### Crystals of space group Im-3: formation energy and lattice parameter a

The table lists formation energy and lattice parameter a for 10 crystals of space group Im-3, calculated with PBEsol in VASP 6.6.1. The mean atomic mass depends only on the formula of a crystal and is therefore not part of the calculated results.

```
crystal	formation energy (eV/atom)	mean atomic mass (u)	a (Å)
Cu3Si4O12	-1.8697	26.05	6.85
Al12Mo	-0.1141	32.29	7.54
Ti4Zn3SnO12	-2.4079	34.92	7.46
TaAl12	-0.0550	38.83	7.61
Zr4Zn3SnO12	-2.5776	43.59	7.83
Hf4Zn3SnO12	-2.6687	61.04	7.78
Hf4Cd3SnO12	-2.6075	68.09	7.97
Cu12W	0.2889	72.80	6.85
Hf4Hg3SnO12	-2.3582	81.32	8.02
LaFe4Sb12	-0.2926	107.26	9.05
```

There is a general tendency for a higher mean atomic mass to go with a larger lattice parameter a. A departure from this pattern is seen for Cu12W and TaAl12. Their mean atomic masses are 72.80 u and 38.83 u, so Cu12W has the higher mean atomic mass, but the lattice parameters a are 6.85 Å and 7.61 Å, so the lattice parameter a of Cu12W is smaller. Within the series Hf4Zn3SnO12 7.78 Å, Hf4Cd3SnO12 7.97 Å, Hf4Hg3SnO12 8.02 Å, where one element is replaced by the next one down its group, the lattice parameter a increases every time.